The table below holds the surface energy and minimum direct gap of 14 films with (100) faces that contain oxygen. All values were calculated with PBEsol in the unnamed plane-wave code.

```json
[
  {"crystal": "KAg2AsO4(100)", "crystal structure": "I-42m", "film": "14.7 Å", "surface energy (J/m²)": 0.3, "minimum direct gap (eV)": 0.364},
  {"crystal": "GaCuO2(100)", "crystal structure": "Pna2_1", "film": "5.3 Å", "surface energy (J/m²)": 0.5, "minimum direct gap (eV)": 0.461},
  {"crystal": "TiWO4(100)", "crystal structure": "Imm2", "film": "4.0 Å", "surface energy (J/m²)": 0.6, "minimum direct gap (eV)": 0.535},
  {"crystal": "PbO2(100)", "crystal structure": "Pbcn", "film": "5.1 Å", "surface energy (J/m²)": 1.1, "minimum direct gap (eV)": 0.536},
  {"crystal": "WO3(100)", "crystal structure": "P4/ncc", "film": "10.5 Å", "surface energy (J/m²)": 0.9, "minimum direct gap (eV)": 1.490},
  {"crystal": "Ca2SnO4(100)", "crystal structure": "Pbam", "film": "5.7 Å", "surface energy (J/m²)": 1.6, "minimum direct gap (eV)": 1.689},
  {"crystal": "Pb3O4(100)", "crystal structure": "Pbam", "film": "6.8 Å", "surface energy (J/m²)": 0.3, "minimum direct gap (eV)": 1.837},
  {"crystal": "MgSb2O6(100)", "crystal structure": "P4_2/mnm", "film": "4.7 Å", "surface energy (J/m²)": 1.3, "minimum direct gap (eV)": 1.839},
  {"crystal": "LiInO2(100)", "crystal structure": "I4_1/amd", "film": "4.3 Å", "surface energy (J/m²)": 0.8, "minimum direct gap (eV)": 2.080},
  {"crystal": "GeO2(100)", "crystal structure": "rutile", "film": "8.9 Å", "surface energy (J/m²)": 1.1, "minimum direct gap (eV)": 2.218},
  {"crystal": "HfTiO4(100)", "crystal structure": "C2/m", "film": "18.1 Å", "surface energy (J/m²)": 1.0, "minimum direct gap (eV)": 3.432},
  {"crystal": "HfO2(100)", "crystal structure": "P2_1/c", "film": "10.0 Å", "surface energy (J/m²)": 1.8, "minimum direct gap (eV)": 3.648},
  {"crystal": "LaTaO4(100)", "crystal structure": "I-4m2", "film": "8.0 Å", "surface energy (J/m²)": 0.5, "minimum direct gap (eV)": 3.946},
  {"crystal": "ZrTiO4(100)", "crystal structure": "Pmn2_1", "film": "3.9 Å", "surface energy (J/m²)": 0.4, "minimum direct gap (eV)": 4.240}
]
```

In this table, the minimum direct gap and the surface energy show no clear connection. Nearly equal in minimum direct gap (1.837 eV and 1.839 eV), Pb3O4(100) and MgSb2O6(100) differ clearly in surface energy (0.3 J/m² and 1.3 J/m²). Of the crystals listed, ZrTiO4(100) has the largest minimum direct gap, at 4.240 eV, and KAg2AsO4(100) the smallest minimum direct gap, at 0.364 eV.